## Computed Fermi velocities for crystals of two elements

The table lists the Fermi velocities of 17 crystals of two elements, calculated with AM05 in Elk. Before these calculations, all structures had been relaxed with r2SCAN. Unlike the other columns, the mean atomic mass requires no calculation beyond the formula.

| crystal | structure | mean atomic mass (u) | mean Fermi velocity (×10⁵ m/s) |
|---|---|---|---|
| HfAg | P4/nmm | 143.2 | 4.62 |
| TaRu | CsCl type | 141.0 | 3.40 |
| SnTe | NiAs type | 123.2 | 5.85 |
| PdTe | NiAs type | 117.0 | 5.73 |
| AlIr | CsCl type | 109.6 | 4.57 |
| NbMo | CsCl type | 94.4 | 8.43 |
| ZnAg | CsCl type | 86.6 | 14.55 |
| IrSi2 | fluorite | 82.8 | 8.20 |
| CdCu2 | I4/mmm | 79.8 | 10.95 |
| V2In | I4/mmm | 72.2 | 3.35 |
| ZnCu | CsCl type | 64.5 | 13.43 |
| CdO | rock salt | 64.2 | 2.23 |
| NbS | NiAs type | 62.5 | 5.26 |
| PdH | rock salt | 53.7 | 7.59 |
| NiP | Cmcm | 44.8 | 6.28 |
| NbB2 | P6/mmm | 38.2 | 8.25 |
| VSi2 | I4/mmm | 35.7 | 4.99 |

Within this set, knowing the Fermi velocity of a crystal says little about its mean atomic mass. Among these crystals, the Fermi velocity is highest for ZnAg, at 14.55 ×10⁵ m/s, and lowest for CdO, at 2.23 ×10⁵ m/s.